The table lists the density and lattice parameter a of 10 crystals of space group P4/mmm. All values were calculated with optB88-vdW+U in VASP.

```
crystal    density (g/cm³)  a (Å)
CeSnO4                7.03  3.771
Sr2TiSnO6             5.58  4.029
Sr2NbSnO6             5.79  4.098
Sr2ZrSnO6             5.68  4.139
KSrTi2O6              4.27  5.596
KSrNb2O6              5.18  5.701
KSrHf2O6              6.79  5.857
KSrZr2O6              4.61  5.913
Ba2HfPbO6             8.11  6.018
Ba2SnPbO6             7.46  6.025
```

No clear trend links the lattice parameter a to the density here.

The calculations do not establish that each crystal can be made. Some of the crystals exist only on paper.